### Debye temperature, formation energy and bulk modulus of crystals of space group P-43m that contain phosphorus

In this section we look at 13 crystals of space group P-43m that contain phosphorus, whose Debye temperature, formation energy and bulk modulus were calculated with MACE-MPA-0 in MACE 0.3.16 and are given in the table below.

| crystal | elastic Debye temperature (K) | formation energy (eV/atom) | bulk modulus (GPa) |
|---|---|---|---|
| Li4Mg4AsP3 | 518 | -0.7584 | 58.9 |
| Li4Zn4AsP3 | 428 | -0.5433 | 68.9 |
| Li4Zn4As3P | 366 | -0.5272 | 63.2 |
| Al4As3P | 399 | -0.5184 | 88.5 |
| Ga4As3P | 329 | -0.3691 | 71.1 |
| B4AsP3 | 760 | -0.3097 | 174.5 |
| In4As3P | 228 | -0.2433 | 56.8 |
| AlB3P4 | 612 | -0.2251 | 110.9 |
| GaB3P4 | 591 | -0.2001 | 121.5 |
| Mg3Sb2P4 | 236 | -0.1509 | 48.5 |
| B4As3P | 593 | -0.1201 | 173.8 |
| Si3P4 | 469 | -0.1191 | 73.2 |
| Zn3Sb2P4 | 154 | 0.1355 | 52.8 |

In most cases, a crystal with a higher bulk modulus also has a higher Debye temperature, though this should be read as a tendency rather than a strict rule. Looking closely, Al4As3P and Li4Mg4AsP3 do not fit the pattern. The bulk modulus is 88.5 GPa for Al4As3P and 58.9 GPa for Li4Mg4AsP3, while the Debye temperature is 399 K for Al4As3P and 518 K for Li4Mg4AsP3, so the Debye temperature of Al4As3P is lower. Of the crystals in the table, B4AsP3 has the highest bulk modulus, 174.5 GPa, and Mg3Sb2P4 the lowest, 48.5 GPa. In the series B4As3P 173.8 GPa, Al4As3P 88.5 GPa, Ga4As3P 71.1 GPa, In4As3P 56.8 GPa, only one element changes, moving down a group of the periodic table, and the bulk modulus falls at every step. Among the crystals, 4 contain boron. Their bulk modulus averages 145.2 GPa, and that of the others averages 64.7 GPa.